## Computed maximum atomic spin moments for crystals that contain oxygen

For 11 crystals that contain oxygen, the maximum atomic spin moments were calculated with WC using FLEUR and are given below. The crystal structures were relaxed beforehand with PBEsol. Unlike the other columns, the mean atomic mass requires no calculation beyond the formula.

\begin{tabular}{lrrr}
\hline
crystal & structure & max. spin moment of an atom (μB) & mean atomic mass (u) \\
\hline
HfTi2TaO8 & Cmmm & 0.336 & 49 \\
Ce3InO & Pm-3m & 0.387 & 110 \\
Ba2TaRuO6 & Fm-3m & 0.626 & 65 \\
VO2 & P4\_2/mnm & 0.882 & 28 \\
GaFe3O & Pm-3m & 1.744 & 51 \\
Cr2O3 & R-3c & 2.689 & 30 \\
Fe3O4 & Fd-3m & 3.368 & 33 \\
MnSnO3 & R-3 & 4.306 & 44 \\
EuO & rock salt & 6.681 & 84 \\
Gd2SO2 & I4/mmm & 6.880 & 76 \\
GdScO3 & P3m1 & 6.886 & 50 \\
\hline
\end{tabular}

Among these crystals, the maximum atomic spin moment is largest for GdScO3, at 6.886 μB, and smallest for HfTi2TaO8, at 0.336 μB. The maximum atomic spin moment does not follow the mean atomic mass in any clear way here. GaFe3O and GdScO3 have almost the same mean atomic mass (51 u and 50 u) but clearly different maximum atomic spin moment (1.744 μB and 6.886 μB).